So far I have finished 9 crystals of three elements. The table shows their mean nearest-neighbour distance, formation energy and density, all calculated with PBEsol in the unnamed plane-wave code.

<table>
<tr><th>crystal</th><th>structure</th><th>mean nearest-neighbour distance (Å)</th><th>formation energy (eV/atom)</th><th>density (g/cm³)</th></tr>
<tr><td>YGaO3</td><td>R-3c</td><td>2.01</td><td>-2.7496</td><td>6.29</td></tr>
<tr><td>Si3SnO8</td><td>C2</td><td>1.65</td><td>-2.4663</td><td>2.94</td></tr>
<tr><td>CdSiO3</td><td>Imm2</td><td>1.86</td><td>-1.9958</td><td>6.41</td></tr>
<tr><td>ThInNi</td><td>P-62m</td><td>2.82</td><td>-0.5012</td><td>10.81</td></tr>
<tr><td>Pd2SnBi</td><td>P-6m2</td><td>2.76</td><td>-0.4171</td><td>10.74</td></tr>
<tr><td>Ga3Sb2P</td><td>P3m1</td><td>2.50</td><td>-0.1490</td><td>5.22</td></tr>
<tr><td>CuAuPd2</td><td>P3m1</td><td>2.65</td><td>-0.0245</td><td>13.54</td></tr>
<tr><td>K3Au3Bi2</td><td>P-6m2</td><td>3.00</td><td>0.0021</td><td>8.10</td></tr>
<tr><td>Si4GeSn5</td><td>R3m</td><td>2.54</td><td>0.1795</td><td>4.76</td></tr>
</table>

The density ranges from 2.94 g/cm³ for Si3SnO8 to 13.54 g/cm³ for CuAuPd2. On the whole, a higher density is mostly found in the crystals whose mean nearest-neighbour distance is larger. I note an exception in K3Au3Bi2 compared with CuAuPd2: its mean nearest-neighbour distance is larger (3.00 Å versus 2.65 Å), while its density is lower (8.10 g/cm³ versus 13.54 g/cm³).